Using VASP 6.6.1 with r2SCAN, I obtained outward shift of the neighbours, density of states near the Fermi level and maximum shift of a host atom for 14 point defects in crystals that contain aluminium. These are listed in the table.

<table>
<tr><th>crystal</th><th>crystal structure</th><th>defect</th><th>mean outward shift of neighbours (Å)</th><th>DOS within 0.4 eV of the Fermi level (states/eV per atom)</th><th>max. shift of a host atom (Å)</th></tr>
<tr><td>Al3In3As2N4</td><td>P3m1</td><td>Al vacancy (site 3 of 3), cell of 35 atoms</td><td>-0.32</td><td>0.1</td><td>0.36</td></tr>
<tr><td>Ti2TaNbAl12</td><td>Pmmm</td><td>Ta-on-Al antisite (site 1 of 6), cell of 32 atoms</td><td>0.03</td><td>0.3</td><td>0.07</td></tr>
<tr><td>HfAl2</td><td>P6_3/mmc</td><td>Hf vacancy, cell of 35 atoms</td><td>0.01</td><td>0.3</td><td>0.07</td></tr>
<tr><td>ZrAl2</td><td>P6_3/mmc</td><td>Zr vacancy, cell of 35 atoms</td><td>0.01</td><td>0.3</td><td>0.12</td></tr>
<tr><td>Al6CuPt2</td><td>P-3m1</td><td>Pt-on-Al antisite (next to 6 Al, 3 Cu and 1 Pt), cell of 36 atoms</td><td>-0.02</td><td>0.3</td><td>0.15</td></tr>
<tr><td>AlInSbAs</td><td>R3m</td><td>In-on-As antisite, cell of 28 atoms</td><td>0.21</td><td>0.4</td><td>0.34</td></tr>
<tr><td>TiTaAl4</td><td>Amm2</td><td>Al vacancy (site 1 of 4), cell of 35 atoms</td><td>-0.02</td><td>0.4</td><td>0.08</td></tr>
<tr><td>Zr2HfAlC4</td><td>Pmmm</td><td>Al-on-Hf antisite, cell of 32 atoms</td><td>-0.01</td><td>0.4</td><td>0.02</td></tr>
<tr><td>NbAlRu2</td><td>Heusler</td><td>Nb vacancy, cell of 31 atoms</td><td>-0.01</td><td>0.4</td><td>0.04</td></tr>
<tr><td>TiAl4Cu</td><td>Cmmm</td><td>Ti-on-Al antisite (site 5 of 5), cell of 24 atoms</td><td>-0.04</td><td>0.5</td><td>0.12</td></tr>
<tr><td>LaAl3Pd2</td><td>P6/mmm</td><td>Al vacancy, cell of 35 atoms</td><td>-0.01</td><td>0.5</td><td>0.05</td></tr>
<tr><td>AlCoCu</td><td>P3m1</td><td>Cu vacancy, cell of 26 atoms</td><td>-0.01</td><td>0.5</td><td>0.03</td></tr>
<tr><td>AlRuW</td><td>P3m1</td><td>W-on-Ru antisite, cell of 27 atoms</td><td>0.02</td><td>0.6</td><td>0.07</td></tr>
<tr><td>AlRu</td><td>CsCl type</td><td>Al-on-Ru antisite, cell of 32 atoms</td><td>0.11</td><td>0.6</td><td>0.11</td></tr>
</table>

The largest value of outward shift of the neighbours in this set, 0.21 Å, is that of the In-on-As antisite in AlInSbAs. The smallest, -0.32 Å, is that of the Al vacancy in Al3In3As2N4. The outward shift of the neighbours and the density of states near the Fermi level do not appear to be related in any clear way here.